We compute the minimum direct gap and volume per atom of 20 crystals that contain phosphorus with vdW-DF-C09, using SIESTA 5.4.2, and collect the results in the table below. Unlike the other columns, the mean atomic mass is not a calculated result. It follows from the formula alone. The results do not establish that every crystal here can be made, and some are known only from calculations.

\begin{tabular}{lrrr}
\hline
crystal & minimum direct gap (eV) & volume per atom (Å³) & mean atomic mass (u) \\
\hline
Al3Sb2P (P3m1) & 0.345 & 26.66 & 59.2 \\
Ga2In2AsP3 (R3m) & 0.369 & 24.06 & 67.1 \\
GaIn2AsP2 (I-4m2) & 0.375 & 24.97 & 72.7 \\
Al3AsPN (Imm2) & 0.472 & 17.47 & 33.5 \\
PSeS (C2/m) & 0.593 & 21.04 & 47.3 \\
GaIn4P5 (I-4) & 0.718 & 24.88 & 68.4 \\
ScNbP2I2 (Pm) & 0.753 & 26.90 & 75.6 \\
Na2Mg2SbP (P4mm) & 0.847 & 24.22 & 41.2 \\
SrZn2P2 (P-3m1) & 0.928 & 20.21 & 56.1 \\
Al6SbAsP4 (C222) & 1.129 & 22.62 & 40.2 \\
Rb2Mg2SbP (P4mm) & 1.147 & 29.63 & 62.0 \\
AlGa3As2P2 (Cm) & 1.169 & 22.01 & 56.0 \\
AlB3PN3 (Cm) & 1.350 & 10.83 & 16.6 \\
Al7InAs3P5 (Cm) & 1.573 & 22.40 & 42.7 \\
LiZnP (half-Heusler) & 1.638 & 15.56 & 34.4 \\
BPS4 (I222) & 1.718 & 20.68 & 28.3 \\
RbAlPBr (Cc) & 2.059 & 29.77 & 55.8 \\
AlPS4 (I222) & 2.228 & 23.22 & 31.0 \\
BP (wurtzite) & 2.745 & 11.90 & 20.9 \\
NaPF6 (Fm-3m) & 7.083 & 14.29 & 21.0 \\
\hline
\end{tabular}

RbAlPBr has the largest volume per atom in the table (29.77 Å³), and AlB3PN3 has the smallest volume per atom (10.83 Å³). A larger volume per atom mostly goes with a higher mean atomic mass in this set.

The trend does not hold for AlPS4 and SrZn2P2. Although the volume per atom of AlPS4 is larger (23.22 Å³ against 20.21 Å³), its mean atomic mass is lower (31.0 u against 56.1 u). The mean atomic mass separates Ga2In2AsP3 (67.1 u) from Na2Mg2SbP (41.2 u), even though their volume per atom nearly matches (24.06 Å³ and 24.22 Å³).